# Maximum atomic spin moment, gap between filled and empty levels, change in volume per atom and distance to the site's neighbours, calculated for phosphorus-doped crystals

Below are 6 phosphorus-doped crystals with their maximum atomic spin moment, gap between filled and empty levels, change in volume per atom and distance to the site's neighbours. All values were calculated with r2SCAN using the unnamed code.

| crystal | crystal structure | defect | max. spin moment of an atom (μB) | gap between filled and empty levels (eV) | change in volume (%) | mean distance to neighbours (Å) |
|---|---|---|---|---|---|---|
| NaCrS2 | R-3m | P-doped, cell of 28 atoms | 2.8 | 0.45 | 0.4 | 2.358 |
| Ba3MoO6 | C2/m | P-doped, cell of 30 atoms | 0.5 | 1.09 | 4.5 | 2.609 |
| MgSe | wurtzite | P-doped, cell of 48 atoms | 0.5 | 0.84 | -0.1 | 2.570 |
| Ga2Te3 | I4_1md | P-doped, cell of 30 atoms | 0.5 | 0.22 | -0.8 | 2.354 |
| Sr3Al2O6 | I4/mmm | P-doped, cell of 44 atoms | 0.4 | 1.21 | 4.3 | 2.236 |
| TiO2 | P3_121 | P-doped, cell of 27 atoms | 0.4 | 1.35 | -6.2 | 2.414 |

The gap between filled and empty levels of P-doped TiO2 is the largest in the table, at 1.35 eV, and that of P-doped Ga2Te3 the smallest, at 0.22 eV. Where the gap between filled and empty levels is larger, the maximum atomic spin moment is mostly smaller.

For P-doped NaCrS2 and P-doped Ga2Te3 the order is different: P-doped NaCrS2 has the larger gap between filled and empty levels (0.45 eV versus 0.22 eV), while its maximum atomic spin moment (2.8 μB) is larger than that of P-doped Ga2Te3 (0.5 μB). Crystals that contain oxygen (3 in the table) average 1.22 eV in gap between filled and empty levels, and the rest 0.50 eV.